Point defects in crystals that contain aluminium: defect formation energy and gap between filled and empty levels

Calculations with PBEsol, performed in Quantum ESPRESSO 7.5, yield the defect formation energy and gap between filled and empty levels of the 8 point defects in crystals that contain aluminium listed below.

| crystal | crystal structure | defect | defect formation energy (eV) | gap between filled and empty levels (eV) |
|---|---|---|---|---|
| AlGa7Sb2P6 | Pm | Sb-on-Ga antisite (site 6 of 7), cell of 32 atoms | 2.212 | 0.1 |
| AlGaIn2O6 | P-6m2 | In vacancy, cell of 29 atoms | 8.967 | 0.0 |
| Na3AlP2 | Ibam | Na vacancy (6-fold site), cell of 23 atoms | 1.750 | 0.0 |
| AlGa2In2P5 | R3m | In-on-Ga antisite (site 1 of 2), cell of 30 atoms | 0.308 | 1.0 |
| AlGa3In2N6 | Cm | Ga vacancy (site 3 of 3), cell of 23 atoms | 7.377 | 0.0 |
| AlGaIn4As2P4 | C222 | Ga-on-In antisite (site 1 of 2), cell of 24 atoms | -0.248 | 0.5 |
| YScAl2N4 | P2/m | Al-on-Sc antisite, cell of 32 atoms | 1.973 | 0.8 |
| Al2Ga3InN6 | P3m1 | In-on-N antisite (site 1 of 6), cell of 36 atoms | 6.702 | 0.0 |

A larger gap between filled and empty levels goes, as a rule, with a lower defect formation energy. Of the Sb-on-Ga antisite in AlGa7Sb2P6 and the Na vacancy in Na3AlP2, it is the Sb-on-Ga antisite in AlGa7Sb2P6 that has the larger gap between filled and empty levels (0.1 eV, against 0.0 eV for the Na vacancy in Na3AlP2). Its defect formation energy, however, is higher: 2.212 eV against 1.750 eV.

The defect energies are for neutral defects, with atoms exchanged with the pure elements.